PBE calculations in GPAW supplied the work function, mean nearest-neighbour distance and surface energy of the 13 films with (11-20) faces in the following table.

| crystal | crystal structure | film | work function (eV) | mean nearest-neighbour distance (Å) | surface energy (J/m²) |
|---|---|---|---|---|---|
| SrGe2(11-20) | CdI2 type | 10.5 Å | 3.6 | 2.79 | 0.574 |
| SiGe4C3(11-20) | P3m1 | 8.4 Å | 4.5 | 1.95 | 0.697 |
| PtTeSe(11-20) | P-3m1 | 7.8 Å | 4.9 | 2.56 | 0.699 |
| CoNiSi2As2(11-20) | R3m | 6.1 Å | 4.8 | 2.35 | 0.715 |
| MnBi(11-20) | NiAs type | 6.5 Å | 4.1 | 2.82 | 0.774 |
| Ti2GaAs3(11-20) | P-6m2 | 5.4 Å | 4.6 | 2.51 | 0.855 |
| AgAu(11-20) | WC type | 5.9 Å | 4.6 | 2.80 | 0.896 |
| YGa2(11-20) | P6/mmm | 4.2 Å | 4.0 | 2.78 | 1.152 |
| HfGa(11-20) | WC type | 7.8 Å | 3.2 | 2.85 | 1.341 |
| ZnCo3Si5(11-20) | P3m1 | 5.7 Å | 4.7 | 2.31 | 1.525 |
| FePd(11-20) | R-3m | 9.5 Å | 4.3 | 2.58 | 1.643 |
| TaCu(11-20) | R-3m | 8.4 Å | 3.7 | 2.63 | 1.901 |
| IrRu(11-20) | WC type | 6.8 Å | 4.6 | 2.60 | 3.180 |

No crystal in the table exceeds IrRu(11-20) in surface energy (3.180 J/m²), and none falls below SrGe2(11-20) (0.574 J/m²). Whether the mean nearest-neighbour distance is high or low tells little about the surface energy of these crystals. The mean nearest-neighbour distance hardly separates TaCu(11-20) (2.63 Å) from IrRu(11-20) (2.60 Å), yet the surface energy does, at 1.901 J/m² and 3.180 J/m².